In the table that follows, 14 crystals that contain tantalum are listed together with their net spin moments per atom. These values were not measured but calculated, with HSE06 in the unnamed plane-wave code. The calculations started from structures that had already been relaxed with PBE. The mean atomic mass was not a result of the calculations. It followed directly from the formula.

```
crystal             mean atomic mass (u)  net moment per atom (μB)
TaMoO4 (Cmmm)                       56.8                      0.50
TaV2MoO8 (Cm)                       42.2                      0.42
Ta2VMoO8 (Cm)                       53.1                      0.25
Ta3MoO8 (Cm)                        63.9                      0.18
Ti2TaVO8 (P1)                       38.0                      0.17
TiTaO4 (P2_1/c)                     48.8                      0.17
TiTaO4 (Cmmm)                       48.8                      0.17
TiTaO4 (I-4m2)                      48.8                      0.15
TaVSe5 (I4mm)                       89.5                      0.15
Ba2TaRuO6 (P4/mmm)                  65.3                      0.10
TiTaMn2O6 (R3)                      43.5                      0.10
Ti3TaO8 (P2/m)                      37.7                      0.08
Ba2TiTaO6 (P4/mmm)                  59.9                      0.02
TaFeO4 (I-4m2)                      50.1                      0.00
```

Across these crystals, the net spin moment per atom did not follow the mean atomic mass in any recognisable way.